Crystals of space group R-3m: calculated heat capacity at 300 K, Debye temperature and basal-plane thermal expansion coefficient at 300 K

The following table gives the heat capacity at 300 K, Debye temperature and basal-plane thermal expansion coefficient at 300 K for 11 crystals of space group R-3m. These values come from PET-OMAD-S calculations carried out in UPET 0.3.1.

```
crystal	isobaric heat capacity at 300 K (J/(K·mol of atoms))	elastic Debye temperature (K)	basal-plane thermal expansion coefficient at 300 K (×10⁻⁶/K)
Rh	23.8	485.7	6
NaInSe2	24.7	243.0	19
GaAlN2	18.5	834.0	9
LuTlS2	24.1	178.6	6
Li3Al2	22.2	588.0	22
HfTaC2	18.7	513.3	7
ZnGeN2	20.1	591.7	11
LiYTe2	24.7	222.7	20
LuTlSe2	24.7	168.4	20
LuTlTe2	25.0	150.1	16
MgCdSe2	24.8	289.4	13
```

- Where the Debye temperature is higher, the heat capacity at 300 K is usually lower.
- The trend does not hold for MgCdSe2 and LuTlS2. Although the Debye temperature of MgCdSe2 is higher (289.4 K compared with 178.6 K), its heat capacity at 300 K is higher, at 24.8 J/(K·mol of atoms) against 24.1 J/(K·mol of atoms).
- Of the crystals in the table, LuTlTe2 has the highest heat capacity at 300 K (25.0 J/(K·mol of atoms)) and GaAlN2 the lowest heat capacity at 300 K (18.5 J/(K·mol of atoms)).
- Along the series LuTlS2 24.1 J/(K·mol of atoms), LuTlSe2 24.7 J/(K·mol of atoms), LuTlTe2 25.0 J/(K·mol of atoms), each step down the group raises the heat capacity at 300 K.